Computed surface energy and mean nearest-neighbour distance for films that contain tellurium

The following table holds 16 films that contain tellurium together with their surface energy and mean nearest-neighbour distance, all calculated by me with Stillinger-Weber in LAMMPS 22 Jul 2025.

```
crystal	crystal structure	film	surface energy (J/m²)	mean nearest-neighbour distance (Å)
Zn4HgTeSe4(100)	Imm2	8.4 Å	0.786	2.49
Zn3Te2Se(100)	Imm2	8.4 Å	0.772	2.52
ZnCdTeSe(11-20)	R3m	6.6 Å	0.748	2.55
Zn4CdTe4S(100)	Imm2	8.7 Å	0.749	2.55
ZnHgTeSe(11-20)	P3m1	10.8 Å	0.627	2.55
Hg3TeS2(11-20)	P3m1	6.6 Å	0.527	2.58
ZnHg3Te2Se2(010)	Cm	10.9 Å	0.518	2.60
Zn5HgTe6(010)	Cm	13.0 Å	0.704	2.65
Cd2TeSe(010)	Pmn2_1	8.9 Å	0.622	2.67
ZnCdTe2(11-20)	P3m1	6.6 Å	0.633	2.68
ZnHg2Te3(010)	Imm2	20.0 Å	0.437	2.70
Hg6Te5Se(010)	Cm	20.5 Å	0.427	2.73
Cd2Hg2Te3Se(11-20)	R3m	11.6 Å	0.514	2.73
HgTe(110)	zinc blende	13.8 Å	0.422	2.80
CdHg2Te3(010)	Imm2	13.8 Å	0.421	2.80
HgCdTe2(11-20)	R3m	9.4 Å	0.505	2.80
```

The mean nearest-neighbour distance and the surface energy tend to move in opposite directions: where the mean nearest-neighbour distance is larger, the surface energy is mostly lower. Not every pair follows this. For ZnCdTe2(11-20) the mean nearest-neighbour distance is 2.68 Å and for Hg3TeS2(11-20) it is 2.58 Å, so ZnCdTe2(11-20) has the larger mean nearest-neighbour distance, yet the surface energy of ZnCdTe2(11-20), 0.633 J/m², is higher than that of Hg3TeS2(11-20), 0.527 J/m².